# Point defects in crystals that contain indium: defect formation energy and outward shift of the neighbours

VASP 6.6.1 calculations at the PBEsol level provide the defect formation energy and outward shift of the neighbours listed here for 9 point defects in crystals that contain indium.

```
crystal     crystal structure                                                                  defect  defect formation energy (eV)  mean outward shift of neighbours (Å)
InAuO2                   R-3m                                     In-on-Au antisite, cell of 28 atoms                          -1.3                                 0.044
Sc2AlInN4                P3m1                                     Sc-on-Al antisite, cell of 32 atoms                          -1.3                                 0.107
Al2Ga3InP6                 R3                              Al vacancy (site 1 of 2), cell of 23 atoms                           4.7                                -0.217
AlGaIn2S6                  R3                       Al-on-In antisite (site 2 of 2), cell of 30 atoms                          -1.1                                -0.139
Al3InP4                 P-43m                                            In vacancy, cell of 31 atoms                           4.4                                -0.184
AlInCu2O4               P-3m1                                     Cu-on-In antisite, cell of 32 atoms                           2.1                                -0.085
In2BiSb                   R3m  Bi vacancy, +0.8% biaxial strain in the (0001) plane, cell of 27 atoms                           1.8                                -0.354
In6SbAs2P3              P-4m2                              In vacancy (site 2 of 3), cell of 23 atoms                           2.3                                -0.504
GaInO3                    R3c                                     Ga-on-In antisite, cell of 40 atoms                          -0.5                                -0.116
```

In most cases, the crystals whose outward shift of the neighbours is larger have a lower defect formation energy. The Al vacancy in Al2Ga3InP6 and the In vacancy in In6SbAs2P3 go against this tendency. The outward shift of the neighbours of the Al vacancy in Al2Ga3InP6 is larger (-0.217 Å against -0.504 Å), but its defect formation energy is higher (4.7 eV against 2.3 eV). Another such case involves the In vacancy in Al3InP4 and the Bi vacancy in In2BiSb. Although the outward shift of the neighbours of the In vacancy in Al3InP4 (-0.184 Å) is larger than that of the Bi vacancy in In2BiSb (-0.354 Å), the defect formation energy of the In vacancy in Al3InP4 is higher, at 4.4 eV compared with 1.8 eV. A mean defect formation energy of 3.8 eV is found for the 3 crystals that contain phosphorus, against -0.1 eV for the others. All defects are taken as neutral, with energies referred to atoms exchanged with the pure elements.